### Table of minimum optical phonon frequency, bulk modulus and volume per atom, crystals of space group P-3m1

The table lists 19 crystals of space group P-3m1 with their minimum optical phonon frequency, bulk modulus and volume per atom, calculated with MACE-MPA-0 in MACE 0.3.16.

| crystal | min. optical phonon at Γ (cm⁻¹) | bulk modulus (GPa) | volume per atom (Å³) |
|---|---|---|---|
| TaMoC2 | 94.4 | 405.89 | 11.053 |
| TiAl3Pt2 | 43.4 | 129.12 | 15.608 |
| CdCu2SiO4 | 48.5 | 113.88 | 12.113 |
| ScInN2 | 71.0 | 168.50 | 12.280 |
| Rb4CoAuC4 | 47.8 | 29.58 | 26.110 |
| LaTiAl2O6 | 91.2 | 153.21 | 11.667 |
| TiZnAg2O4 | 40.8 | 111.39 | 12.806 |
| CoIr2Si6 | 56.7 | 175.72 | 14.799 |
| YScFe2O6 | 94.6 | 147.28 | 12.473 |
| VMo3N4 | 113.0 | 406.32 | 9.726 |
| SnPb2Se3 | 37.6 | 44.51 | 29.353 |
| ZrTa2B3 | 120.8 | 241.25 | 12.898 |
| Nb4CS2N | 78.9 | 166.73 | 13.545 |
| SnSiO4 | -234.0 | 90.19 | 22.270 |
| HfTi2N3 | 117.5 | 254.84 | 10.324 |
| Ba3ZrRu2O9 | 94.2 | 156.26 | 14.009 |
| Ba3Zr2HfO9 | 82.4 | 152.58 | 15.235 |
| TiSiO4 | -189.1 | 110.10 | 20.577 |
| LuYO3 | 63.8 | 157.02 | 13.257 |

Of all entries, the volume per atom is largest for SnPb2Se3, at 29.353 Å³, and smallest for VMo3N4, at 9.726 Å³. A tendency is seen for the volume per atom to be smaller in crystals whose bulk modulus is higher. Against the tendency, the volume per atom of CoIr2Si6 is larger than that of CdCu2SiO4 (14.799 Å³ against 12.113 Å³), although CoIr2Si6 has the higher bulk modulus (175.72 GPa against 113.88 GPa). Split by whether they contain nitrogen, the crystals give mean volumes per atom of 11.469 Å³ (4 crystals) and 16.282 Å³ (the rest). In the phonon table, imaginary frequencies are listed as negative values. A negative frequency indicates that the structure is not stable in the form computed.